### Computed volume per atom and density of crystals that contain tellurium

The table lists 18 crystals that contain tellurium together with their volume per atom and density. All values were calculated with PBE in VASP.

| crystal | structure | volume per atom (Å³) | density (g/cm³) |
|---|---|---|---|
| SrTiTe3 | cubic perovskite | 32.1 | 5.364 |
| GeSbTe3 | P-6m2 | 38.6 | 4.967 |
| SnTe3 | P-62m | 34.0 | 6.125 |
| BiTe3 | Cmcm | 34.1 | 7.201 |
| Sb2Te4O | I-42m | 30.1 | 6.060 |
| Ti2Te2S | P-3m1 | 23.1 | 5.513 |
| Mg3CdTe4 | P-3m1 | 27.3 | 5.292 |
| SiBi2Te5 | Cmcm | 36.6 | 6.143 |
| WTeS4 | Cmmm | 22.8 | 5.332 |
| WTeS4 | F-43m | 17.2 | 7.062 |
| MgBe2Te2O | P-3m1 | 17.5 | 4.950 |
| SbTe2O | P-6m2 | 24.1 | 6.755 |
| Pd2Bi2Te | R-3m | 25.6 | 9.820 |
| SnTe | P4/nmm | 34.0 | 6.022 |
| Mg2ZnTeS2 | P4/mmm | 23.2 | 3.653 |
| ZnBe2Te3 | I-4m2 | 24.9 | 5.178 |
| Te3O | ReO3 type | 28.2 | 5.865 |
| CdTe | P4_322 | 33.6 | 5.931 |

Knowing the density of a crystal here tells us little about its volume per atom. The two are not clearly related. The density follows from two numbers: the mean atomic mass and the volume per atom. Their ratio, taken in u per Å³ and multiplied by 1.6605, gives the density in g/cm³. Of the crystals in the table, 3 contain bismuth. These have a mean density of 7.721 g/cm³. The other crystals have a mean of 5.605 g/cm³.